For 14 crystals that contain cadmium we calculated the bulk modulus, Young's modulus and elastic constant C11 with PET-OMAD-S, using UPET. The results are collected in the table below.

```
crystal	bulk modulus (GPa)	Young's modulus (GPa)	C11 (GPa)
Zr4AlCd (P-6m2)	96.72	102.6	154.2
MgZnCdTe3 (P3m1)	39.89	39.1	63.0
MgCdSe2 (R-3m)	65.71	86.0	110.2
BaCd2Sb2 (P-3m1)	39.80	35.0	72.2
SrZnCdAs2 (P3m1)	54.34	72.3	102.8
Cd2SnPb2Se5 (R3m)	54.60	58.8	80.3
Cd3Te2Se (P3m1)	43.44	38.4	66.9
Cd4HgS5 (P3m1)	59.90	43.8	82.0
K4CdAs2 (R-3m)	14.92	18.6	26.1
Ga2CdS4 (I-4)	39.83	56.8	59.4
MgZnCd4Te4Se2 (P3m1)	43.21	39.8	66.8
CdSnPbSe3 (P3m1)	55.02	60.6	82.0
Cd2HgTe2Se (P3m1)	43.28	37.7	66.8
AlGaCdS4 (I-4)	41.11	58.6	62.9
```

Zr4AlCd shows the highest bulk modulus (96.72 GPa) and K4CdAs2 the lowest (14.92 GPa). In general, the elastic constant C11 tends to be higher where the bulk modulus is higher. The comparison of AlGaCdS4 with BaCd2Sb2 runs counter to this trend. Although AlGaCdS4 has the higher bulk modulus of the two (41.11 GPa against 39.80 GPa), its elastic constant C11 is lower (62.9 GPa against 72.2 GPa).